Crystals of the Cu3Au type that contain antimony: mean nearest-neighbour distance and density

The table holds calculated mean nearest-neighbour distance and density for 6 crystals of the Cu3Au type that contain antimony. The method was LDA, and the program was GPAW. The mean atomic mass is not a calculated result. It follows from the formula.

```
crystal  mean nearest-neighbour distance (Å)  density (g/cm³)  mean atomic mass (u)
Hg3Sb                                 3.1843            13.16                180.88
Li3Sb                                 2.8940             3.45                 35.65
Ag3Sb                                 2.9353            10.34                111.34
In3Sb                                 3.2884             7.70                116.55
Ni3Sb                                 2.5721            10.28                 74.46
HgSb3                                 3.2878             9.35                141.47
```

Crystals with a higher mean atomic mass mostly have a larger mean nearest-neighbour distance as well. The trend fails for Hg3Sb and In3Sb. Their mean atomic mass values are 180.88 u and 116.55 u. Their mean nearest-neighbour distance values are 3.1843 Å and 3.2884 Å. The mean nearest-neighbour distance of Hg3Sb is smaller, although its mean atomic mass is higher. Of all the crystals, In3Sb has the largest mean nearest-neighbour distance. It is 3.2884 Å. At the other end stands Ni3Sb, with 2.5721 Å.